**Density and mean nearest-neighbour distance for a set of crystals of two elements**

Table 1 lists the density and mean nearest-neighbour distance of 9 crystals of two elements, calculated at the LDA level with Quantum ESPRESSO.

| crystal | density (g/cm³) | mean nearest-neighbour distance (Å) |
|---|---|---|
| SiC (Imm2) | 3.02 | 1.73 |
| RuSe2 (Pa-3) | 8.46 | 2.44 |
| Mg2Sn (antifluorite) | 3.76 | 2.88 |
| CrP (rock salt) | 5.34 | 2.34 |
| V2C (Fd-3m) | 6.02 | 1.98 |
| Ag2F (CdI2 type) | 9.55 | 2.41 |
| SrMg2 (P6_3/mmc) | 2.59 | 3.28 |
| RuGe (CsCl type) | 10.91 | 2.58 |
| LaSb (rock salt) | 6.60 | 3.20 |

No clear relation between density and mean nearest-neighbour distance is apparent in this table. Among the crystals listed, the largest mean nearest-neighbour distance is found for SrMg2, at 3.28 Å, while SiC has the smallest, at 1.73 Å.